### Computed band gap, ionisation energy and electron affinity for films with (10-10) faces

Listed below are 8 films with (10-10) faces together with their band gap, ionisation energy and electron affinity. These values were obtained from calculations with PBE performed in CP2K.

```
crystal               crystal structure              film  band gap (eV)  ionisation energy (eV)  electron affinity (eV)
PtTe2(10-10)                  CdI2 type             3.5 Å          0.631                    4.84                     4.2
Si(10-10)                      P6_3/mmc  13.3 Å, H-capped          0.769                    4.43                     3.7
Ge(10-10)                           R-3   6.5 Å, H-capped          0.832                    4.87                     4.0
Mg2Zn3SnSe3S3(10-10)               P31m            18.1 Å          1.312                    4.72                     3.4
ZnO(10-10)                     wurtzite             5.7 Å          1.339                    5.91                     4.6
Zn2SeS(10-10)                    P6_3mc             6.8 Å          1.749                    5.68                     3.9
AlN(10-10)                     wurtzite             8.1 Å          2.522                    5.68                     3.2
Mg5ZnO6(10-10)                     P31m             9.9 Å          2.751                    5.54                     2.8
```

Crystals with a higher ionisation energy generally also had a larger band gap. This did not hold for ZnO(10-10) and Mg5ZnO6(10-10). The ionisation energy of ZnO(10-10), 5.91 eV, exceeded that of Mg5ZnO6(10-10), 5.54 eV, but the band gap of ZnO(10-10) was smaller, at 1.339 eV against 2.751 eV.